This table collects calculated mean nearest-neighbour distance and maximum atomic spin moment for 20 films that contain iron, obtained with PBEsol in GPAW.

```
crystal	crystal structure	film	mean nearest-neighbour distance (Å)	max. spin moment of an atom (μB)
Fe2B(101)	I4/mcm	6.4 Å	2.0561	2.4
Fe3Ni(010)	Cmmm	5.8 Å	2.4130	2.7
Ti2Fe3Co5(110)	–	10 Å, Ti at the surface	2.3976	2.7
Mn2FeNi(110)	P4mm	3.5 Å	2.4133	3.4
FeRh(0001)	–	9 Å, Fe at the surface	2.5453	2.7
FeNi(100)	P4/nmm	7.3 Å	2.3885	2.8
Fe3Pt3Ge2(111)	–	8 Å, Pt at the surface	2.4996	2.3
FeCoB(010)	Ima2	7.5 Å	2.0243	2.5
Fe3Co2Ni5B10(010)	–	7 Å, Co at the surface	1.9247	0.8
MnFeNiPd(110)	Pmm2	8.5 Å	2.4461	3.7
Fe2Ni3(111)	–	10 Å, Fe at the surface	2.4512	2.4
FeTe2(010)	Pnnm	15.4 Å	2.4981	1.5
Fe3Se2S(10-10)	–	10 Å, S at the surface	2.4069	2.3
Fe3Co2Ni(110)	P4/mmm	6.0 Å	2.3816	2.9
CrFeB2(010)	Pmc2_1	8.1 Å	1.9179	1.5
FePt(110)	P4/mmm	9.5 Å	2.6225	3.0
FeCo2Ge(110)	Heusler	4.0 Å	2.3670	2.8
AlFe(110)	CsCl type	10.1 Å	2.4554	1.9
MgFeF4(010)	Cmmm	3.4 Å	1.9656	3.6
Fe2SiGe(010)	Pmn2_1	16.5 Å	2.3408	2.1
```

The data give no sign of a clear connection between mean nearest-neighbour distance and maximum atomic spin moment. The mean nearest-neighbour distance ranges from 1.9179 Å for CrFeB2(010) to 2.6225 Å for FePt(110).